The table lists the band gap and mean nearest-neighbour distance of 10 crystals of four elements, calculated with r2SCAN+D3(BJ) in the unnamed code.

```
crystal,structure,band gap (eV),mean nearest-neighbour distance (Å)
Na2TaNbO6,R3,4.8,1.99
SrCa3Nb2O9,P-3m1,3.5,2.08
AlInCu2Se4,P-3m1,1.0,2.34
ZnSnAsP,Cc,0.8,2.42
TiSn2SeS5,P3m1,0.4,2.54
PtMoTe2Se2,P3m1,0.0,2.60
In8TeSe6S,Cm,0.8,2.64
ZrTaSn2Se8,P2/m,0.0,2.65
Sc2Bi2Te3Se3,Cm,0.7,2.79
Sc2Bi2AsCl,P3m1,0.0,2.87
```

For mean nearest-neighbour distance, the extremes were Sc2Bi2AsCl at 2.87 Å and Na2TaNbO6 at 1.99 Å. Where the mean nearest-neighbour distance was larger, the band gap was usually smaller. One exception was Sc2Bi2Te3Se3: its mean nearest-neighbour distance was larger than that of PtMoTe2Se2 (2.79 Å against 2.60 Å), yet its band gap was larger (0.7 eV against 0.0 eV). In8TeSe6S and TiSn2SeS5 likewise departed from the tendency. With 2.64 Å, In8TeSe6S had a larger mean nearest-neighbour distance than TiSn2SeS5, which had 2.54 Å, but the band gap of In8TeSe6S (0.8 eV) was larger than that of TiSn2SeS5 (0.4 eV).